For 13 crystals that contain silicon I calculated the effective hole mass and band gap with r2SCAN+rVV10, using VASP. The results are in the table. Structure relaxation was done earlier, with r2SCAN.

| crystal | hole mass (mₑ) | band gap (eV) |
|---|---|---|
| ZrSiPb2O6 (Amm2) | 0.495 | 2.723 |
| HfSi2GeO8 (P3m1) | 1.979 | 4.639 |
| ZrSiGe2O6 (Amm2) | 0.862 | 2.920 |
| Si2SnN4 (Imma) | 0.635 | 2.282 |
| CdCu2SiSeS3 (Cm) | 0.525 | 1.223 |
| Y2Si2Se7 (C2/m) | 0.582 | 0.837 |
| Y12SiO20 (I23) | 1.735 | 3.438 |
| Si3GeO8 (Pmmm) | 1.261 | 4.857 |
| Cs2SiCl2F4 (I4/mmm) | 2.154 | 6.106 |
| K2CaSiO4 (I-42m) | 2.690 | 3.859 |
| Si2GeN4 (Imma) | 0.689 | 2.448 |
| MgZnSi2As4 (I-4) | 0.222 | 1.441 |
| Cs2SiCl3F3 (Fmm2) | 1.524 | 5.206 |

I get the largest effective hole mass for K2CaSiO4, at 2.690 mₑ, and the smallest effective hole mass for MgZnSi2As4, at 0.222 mₑ. As a rule in this table, a larger effective hole mass goes together with a larger band gap. One pair that does not fit is K2CaSiO4 (effective hole mass 2.690 mₑ, band gap 3.859 eV) and Cs2SiCl3F3 (effective hole mass 1.524 mₑ, band gap 5.206 eV). The effective hole mass of K2CaSiO4 is larger, and still its band gap is smaller.